# Computed densities of states near the Fermi level for crystals of space group P-6m2

The following 6 crystals of space group P-6m2 are shown with densities of states near the Fermi level. The calculations used optB88-vdW and were run in CP2K. Before these calculations, all crystal structures had been relaxed with PBE+D3(BJ). The mean atomic mass was not calculated with the other values. It is taken from the formula.

```json
[
  {"crystal": "ZnSiN2", "DOS within 0.2 eV of the Fermi level (states/eV per atom)": 0.270, "mean atomic mass (u)": 30},
  {"crystal": "TaTeS", "DOS within 0.2 eV of the Fermi level (states/eV per atom)": 1.130, "mean atomic mass (u)": 114},
  {"crystal": "ZnGeN2", "DOS within 0.2 eV of the Fermi level (states/eV per atom)": 0.378, "mean atomic mass (u)": 42},
  {"crystal": "ZnSnN2", "DOS within 0.2 eV of the Fermi level (states/eV per atom)": 0.256, "mean atomic mass (u)": 53},
  {"crystal": "NbWSe2S2", "DOS within 0.2 eV of the Fermi level (states/eV per atom)": 0.463, "mean atomic mass (u)": 83},
  {"crystal": "NbTeS", "DOS within 0.2 eV of the Fermi level (states/eV per atom)": 1.158, "mean atomic mass (u)": 84}
]
```

- NbTeS has the highest density of states near the Fermi level in the table, 1.158 states/eV per atom. ZnSnN2 has the lowest density of states near the Fermi level, 0.256 states/eV per atom.
- A higher mean atomic mass goes with a higher density of states near the Fermi level in most cases here.
- Compare TaTeS and NbTeS. The mean atomic mass is higher for TaTeS (114 u) than for NbTeS (84 u). The density of states near the Fermi level is lower for TaTeS (1.130 states/eV per atom) than for NbTeS (1.158 states/eV per atom).
- Along ZnSiN2 0.270 states/eV per atom, ZnGeN2 0.378 states/eV per atom, ZnSnN2 0.256 states/eV per atom, one element is replaced by the next one down its group. The density of states near the Fermi level does not move the same way each time.